Calculated ionisation energy, electron affinity, mean nearest-neighbour distance and surface energy of films with (010) faces

Below are the ionisation energy, electron affinity, mean nearest-neighbour distance and surface energy of 18 films with (010) faces. These were computed, not measured. We used r2SCAN+D3(BJ)-ATM as run in the unnamed plane-wave code.

| crystal | crystal structure | film | ionisation energy (eV) | electron affinity (eV) | mean nearest-neighbour distance (Å) | surface energy (J/m²) |
|---|---|---|---|---|---|---|
| SrCa4O5(010) | C2/m | 5.1 Å | 3.29 | 1.456 | 2.3131 | 1.9 |
| Y2ScInN4(010) | C2/m | 8.4 Å | 3.49 | 2.858 | 2.2180 | 2.5 |
| Na2LiRh3O6(010) | C2/m | 14.1 Å | 3.62 | 3.441 | 2.0762 | 2.2 |
| ScIn2Cu3O6(010) | C2/m | 14.8 Å | 4.27 | 3.432 | 1.8948 | 1.2 |
| RuPSe(010) | P2_1/c | 11.8 Å | 4.88 | 4.745 | 2.3348 | 1.5 |
| Na5LiC6(010) | Imm2 | 18.2 Å | 4.90 | 1.298 | 1.8764 | 0.5 |
| Cu2GeS3(010) | Cc | 17.0 Å | 5.14 | 4.443 | 2.2295 | 0.6 |
| Mg3Cd2O5(010) | Immm | 6.7 Å | 5.21 | 3.011 | 2.1464 | 1.0 |
| AlGa3As2P2(010) | Cm | 7.9 Å | 5.50 | 4.074 | 2.3545 | 0.9 |
| Ta2O5(010) | Cmmm | 6.5 Å | 5.90 | 3.468 | 1.9219 | 0.9 |
| AlGa4InN6(010) | Cm | 4.9 Å | 5.90 | 4.295 | 1.8721 | 2.1 |
| In2O3(010) | Pbcn | 8.3 Å | 6.54 | 5.733 | 2.1001 | 1.7 |
| Sc2TaNbO8(010) | Cmmm | 3.5 Å | 6.66 | 4.045 | 2.0049 | 1.2 |
| Ga2O3(010) | Pbcn | 10.0 Å | 6.94 | 5.323 | 1.9052 | 1.9 |
| Al2SiGeO7(010) | Cm | 11.8 Å | 7.39 | 3.693 | 1.7048 | 2.0 |
| HfSiO4(010) | Cmmm | 13.0 Å | 7.49 | 5.337 | 1.8365 | 1.5 |
| NbGaO4(010) | P2/c | 16.7 Å | 7.74 | 4.377 | 1.8942 | 1.4 |
| SiGeO4(010) | P2_1/c | 6.6 Å | 8.91 | 5.060 | 1.7520 | 1.4 |

We saw a tendency in the table. Where the ionisation energy was higher, the electron affinity was mostly larger too. An exception appeared with Al2SiGeO7(010). Its ionisation energy of 7.39 eV exceeded the 4.88 eV of RuPSe(010). Its electron affinity of 3.693 eV was nonetheless smaller than that of RuPSe(010), which was 4.745 eV. Of all the crystals, In2O3(010) reached the largest electron affinity: 5.733 eV. Na5LiC6(010) had the smallest electron affinity: 1.298 eV. The ionisation energy was almost equal for RuPSe(010) (4.88 eV) and Na5LiC6(010) (4.90 eV). The electron affinity was not: 4.745 eV and 1.298 eV.